This table covers 13 films with (001) faces that contain chlorine. It shows the electron affinity, ionisation energy and band gap of each. The values were computed with r2SCAN, using GPAW 26.7.0.

| crystal | crystal structure | film | electron affinity (eV) | ionisation energy (eV) | band gap (eV) |
|---|---|---|---|---|---|
| CsClO4(001) | F-43m | 12.1 Å | 1.03 | 7.37 | 6.348 |
| BaCl2(001) | Pnma | 4.7 Å | 1.86 | 8.14 | 6.287 |
| NaCl(001) | rock salt | 5.6 Å | 1.20 | 7.13 | 5.931 |
| CaCl2(001) | Pnnm | 8.2 Å | 1.58 | 7.47 | 5.892 |
| RbCl(001) | rock salt | 6.7 Å | 0.79 | 6.29 | 5.499 |
| CsAgCl2(001) | Cmcm | 11.1 Å | 2.40 | 5.68 | 3.281 |
| CdCl2(001) | Pnnm | 9.7 Å | 4.60 | 7.67 | 3.067 |
| LiAgCl2(001) | – | 11 Å, Li at the surface | 3.10 | 5.69 | 2.585 |
| NaAgCl2(001) | – | 11 Å, Na at the surface | 2.66 | 5.01 | 2.345 |
| InCl(001) | Cmcm | 11.3 Å | 3.23 | 5.21 | 1.982 |
| AgCl(001) | rock salt | 21.8 Å | 4.17 | 5.65 | 1.481 |
| Rb2CuBr2Cl2(001) | Cmce | 7.1 Å | 5.34 | 6.38 | 1.045 |
| CuAgCl2(001) | – | 11 Å, Cu at the surface | 4.53 | 5.35 | 0.823 |

- The band gap ranges from 0.823 eV to 6.348 eV. The low end is CuAgCl2(001). The high end is CsClO4(001).
- The band gap mostly falls as the electron affinity grows. A few crystals may break this pattern.
- An exception: BaCl2(001) has an electron affinity of 1.86 eV, above the 0.79 eV of RbCl(001). Its band gap, 6.287 eV, is larger than the 5.499 eV of RbCl(001).
- Another exception follows from CdCl2(001) and InCl(001). For CdCl2(001), the electron affinity is 4.60 eV. For InCl(001), it is 3.23 eV. So CdCl2(001) has the larger electron affinity. The band gap of CdCl2(001), however, is larger: 3.067 eV against 1.982 eV.
- Compare CdCl2(001) with CuAgCl2(001). Their electron affinities are close, 4.60 eV and 4.53 eV. Their band gaps are not, 3.067 eV and 0.823 eV.